# Computed minimum direct gaps for crystals that contain oxygen

For 14 crystals that contain oxygen, the table gives the minimum direct gaps. The calculations used HSE12 as implemented in VASP 6.6.1. Structural relaxation had been done with r2SCAN before these calculations. Mean atomic masses are taken from the formulas, not from the calculations.

```
crystal         structure  mean atomic mass (u)  minimum direct gap (eV)
MgBi2O6           P-42_1m                 59.81                      0.3
MgBi2O6              Cmmm                 59.81                      0.7
V2MoO8               Cmm2                 29.62                      3.1
Nb2MoO8              Cmm2                 37.25                      3.3
Hf3PbO8              Immm                 72.56                      3.4
SnO2                 Pbca                 50.24                      3.6
GaSbO4               C2/m                 42.58                      3.9
KNbO3    cubic perovskite                 36.00                      4.0
V2ZnO6               C2/m                 29.25                      4.1
TiO2                 Pbca                 26.62                      4.4
ScTa3O9              Pnma                 56.29                      4.6
YTa3O9               Pnma                 59.67                      4.7
LaTa3O9              Pnma                 63.52                      4.7
GeO2                 Pbca                 34.88                      4.8
```

Of all entries, GeO2 has the largest minimum direct gap (4.8 eV). MgBi2O6 (P-42_1m) has the smallest (0.3 eV). No clear relation between the mean atomic mass and the minimum direct gap is apparent in these data.